### Films with (100) faces: work function and maximum atomic spin moment

This entry collects calculated values of the work function and maximum atomic spin moment for 14 films with (100) faces. All calculations were carried out in GPAW 26.7.0 at the PBEsol level.

| crystal | crystal structure | film | work function (eV) | max. spin moment of an atom (μB) |
|---|---|---|---|---|
| MnTeS(100) | Pca2_1 | 5.9 Å | 4.548 | 3.111 |
| FeNi3(100) | I4/mmm | 3.5 Å | 4.856 | 2.928 |
| Fe3CoRu(100) | – | 11 Å, Ru at the surface | 4.792 | 2.491 |
| CrFeAs(100) | P4/nmm | 3.6 Å | 4.675 | 2.305 |
| VCuTeO(100) | P4/nmm | 3.6 Å | 3.918 | 1.800 |
| TiMnSi2(100) | Pmn2_1 | 7.5 Å | 4.493 | 1.765 |
| CoNi2Cu2Ru(100) | – | 12 Å, Ru at the surface | 5.474 | 1.697 |
| NbVO4(100) | I-4m2 | 7.7 Å | 4.434 | 1.684 |
| CoNiCu2(100) | I-4m2 | 3.5 Å | 4.852 | 1.682 |
| VPd3(100) | I4/mmm | 5.7 Å | 4.706 | 1.546 |
| Ni2Pd(100) | Immm | 5.2 Å | 4.701 | 0.852 |
| TiAu2(100) | I4/mmm | 5.1 Å | 4.329 | 0.705 |
| MgCuO2(100) | Pmn2_1 | 5.0 Å | 4.928 | 0.613 |
| Ti4CuSi3(100) | – | 13 Å, Cu at the surface | 3.115 | 0.401 |

The values of the maximum atomic spin moment and of the work function appear largely unrelated in the present selection. The largest maximum atomic spin moment in the table belongs to MnTeS(100) (3.111 μB), the smallest to Ti4CuSi3(100) (0.401 μB).